# Table of formation energy and volume per atom for crystals of four elements

For 8 crystals of four elements, the formation energy and volume per atom below were calculated with r2SCAN in VASP.

```
crystal             formation energy (eV/atom)  volume per atom (Å³)
ScCdPS (R3m)                            -1.026                  25.7
ZrTa2NiSi4 (Pm)                         -0.446                  15.6
In3CuSb2S2 (P-4m2)                      -0.351                  27.7
Sn2Sb2Te4Se (Cm)                        -0.179                  33.4
GaCuSiSe4 (Aem2)                        -0.504                  23.4
Ti2SiPbO6 (P4mm)                        -2.486                  13.5
AlCdNO (Pmc2_1)                         -1.517                  12.8
Ba2WMoO8 (I-4)                          -2.841                  16.8
```

The largest volume per atom belongs to Sn2Sb2Te4Se, the smallest to AlCdNO. Formation energy and volume per atom mostly rise together here.

ZrTa2NiSi4 runs against this: its formation energy is higher than that of ScCdPS (-0.446 eV/atom against -1.026 eV/atom), but its volume per atom is smaller (15.6 Å³ against 25.7 Å³). Another pair runs against the tendency: AlCdNO has the higher formation energy (-1.517 eV/atom, against -2.841 eV/atom for Ba2WMoO8) but the smaller volume per atom (12.8 Å³, against 16.8 Å³). Averaged over the 3 crystals that contain oxygen, the volume per atom is 14.4 Å³. The remaining crystals average 25.2 Å³.

Some of these crystals exist only on paper, and calculations of this kind cannot show whether all of them can be made.